**Calculated change in volume per atom and distance to the site's neighbours of point defects in crystals that contain tin**

I calculated the change in volume per atom and distance to the site's neighbours of 11 point defects in crystals that contain tin with PBEsol, using VASP, and the values are collected below.

\begin{tabular}{lrrrr}
\hline
crystal & crystal structure & defect & change in volume (\%) & mean distance to neighbours (Å) \\
\hline
Sn2SeS & R-3m & 25\% Cl & 1.0 & 3.0225 \\
ZnSnP2 & I-42d & Nb-doped, cell of 32 atoms & -0.6 & 2.4114 \\
SiGe3Sn2 & P3m1 & Sb-doped, cell of 24 atoms & 0.8 & 2.6529 \\
CoCuSn2 & P-3m1 & 11.1\% Zn & 1.3 & 2.6766 \\
SiGeSn2O8 & C2 & Al-doped, cell of 24 atoms & 4.1 & 1.7545 \\
Cu2ZnSnS4 & I-42m & Mn-doped, cell of 32 atoms & 1.6 & 2.3414 \\
SnPb5Se3S3 & Cm & Cl-doped, cell of 24 atoms & 1.3 & 3.0690 \\
Cu2ZnSnSe4 & I-42m & Si-doped, cell of 32 atoms & -2.1 & 2.3438 \\
Si5Ge2Sn3 & Cm & 10\% Sb & 3.7 & 2.6689 \\
RuSn2 & I4/mcm & Ir-doped, cell of 24 atoms & 0.2 & 2.8040 \\
MgSnN2 & R3m & S-doped, cell of 28 atoms & 4.1 & 2.4199 \\
\hline
\end{tabular}

In this table I see no clear relation between the change in volume per atom and the distance to the site's neighbours. Averaged over the 3 crystals that contain zinc, the change in volume per atom is −0.4 %, against 2.1 % for the rest.